This table covers 14 point defects in crystals that contain arsenic. The change in volume per atom and distance to the site's neighbours shown for each were computed with PBE, and the runs were done in the unnamed code.

| crystal | crystal structure | defect | change in volume (%) | mean distance to neighbours (Å) |
|---|---|---|---|---|
| Ga2AsP | Cm | 25% S | 2.5 | 2.4893 |
| ZnCdAs4 | F222 | Te-doped, cell of 24 atoms | 2.5 | 2.8139 |
| Ga2InAs2P | P3m1 | Pb-doped, cell of 24 atoms | 1.9 | 2.7095 |
| GaIn3As4 | R3m | Sb-doped, cell of 32 atoms | 1.3 | 2.7355 |
| AlIn5As6 | Cm | Sn-doped, cell of 24 atoms | 1.1 | 2.6843 |
| SrAuAs | Cmcm | Te-doped, +3% biaxial strain in the (10-10) plane, cell of 24 atoms | 0.9 | 2.8718 |
| AlGa5As6 | R3 | S-doped, cell of 24 atoms | 0.2 | 2.4971 |
| GaAlAs2 | Pmn2_1 | S-doped, cell of 32 atoms | 0.1 | 2.4921 |
| Ga4SbAsP2 | R3m | Sn-doped, cell of 32 atoms | -0.3 | 2.5967 |
| GaInAs2 | Amm2 | Zn-doped, cell of 32 atoms | -0.4 | 2.4860 |
| Al7InAs2P6 | C2 | Ru-doped, cell of 32 atoms | -0.6 | 2.3281 |
| GaAs | zinc blende | Fe-doped, cell of 32 atoms | -0.6 | 2.4022 |
| InAs | zinc blende | 3.7% Si | -0.6 | 2.4652 |
| In6AsP5 | C222 | Ga-doped, cell of 24 atoms | -1.9 | 2.4534 |

The distance to the site's neighbours and the change in volume per atom tend to move in the same direction here, so crystals with a larger distance to the site's neighbours generally have a larger change in volume per atom. Compare Te-doped SrAuAs and Ga2AsP with 25% S. The distance to the site's neighbours is larger for Te-doped SrAuAs (2.8718 Å against 2.4893 Å), but the change in volume per atom of Te-doped SrAuAs is smaller (0.9 % against 2.5 %), contrary to the trend. The crystals Ga2AsP with 25% S and S-doped AlGa5As6 have nearly the same distance to the site's neighbours, 2.4893 Å and 2.4971 Å, but clearly different values of change in volume per atom, 2.5 % and 0.2 %. In this table, Te-doped SrAuAs has the largest distance to the site's neighbours, at 2.8718 Å, and Ru-doped Al7InAs2P6 the smallest, at 2.3281 Å.